## Crystals of two elements: volume per atom, elastic constant C11 and transverse speed of sound

Calculated with vdW-DF-cx in SIESTA 5.4.2: volume per atom, elastic constant C11 and transverse speed of sound for 7 crystals of two elements.

```
crystal     structure  volume per atom (Å³)  C11 (GPa)  transverse speed of sound (km/s)
TiN         rock salt                 9.437     629.12                              6.03
MnCo        CsCl type                11.234     314.44                              3.61
SnC       zinc blende                16.528     186.47                              3.49
Mg2Sn    antifluorite                26.230      78.07                              2.89
GeS2            I-42d                22.622      44.86                              2.29
Cd6Mo           Fm-3m                21.023     115.50                              2.13
InAs        rock salt                23.247     148.37                              2.03
```

On the whole, elastic constant C11 runs against volume per atom: the larger the volume per atom, the lower the elastic constant C11, with exceptions. Mg2Sn and GeS2 go against this: Mg2Sn has the larger volume per atom (26.230 Å³ against 22.622 Å³) but the higher elastic constant C11 (78.07 GPa against 44.86 GPa). Of all entries, Mg2Sn has the largest volume per atom, 26.230 Å³, and TiN the smallest volume per atom, 9.437 Å³.